Below are the lattice parameter c and minimum optical phonon frequency of 6 crystals with the rutile structure. None of these values is measured: each was calculated with r2SCAN, using the unnamed plane-wave code.

```
crystal,c (Å),min. optical phonon at Γ (cm⁻¹)
SiO2,2.67,232
GeO2,2.87,166
MgF2,3.05,85
SnO2,3.20,119
CaF2,3.56,40
MgC2,4.93,-110
```

If the crystals are compared in pairs, the one with the larger lattice parameter c usually has the lower minimum optical phonon frequency. Compare SnO2 with MgF2: SnO2 has the larger lattice parameter c (3.20 Å against 3.05 Å) but the higher minimum optical phonon frequency (119 cm⁻¹ against 85 cm⁻¹). Look down the phonon frequencies in the table above. A negative number there stands for an imaginary frequency, and this tells us that the structure is unstable in this form.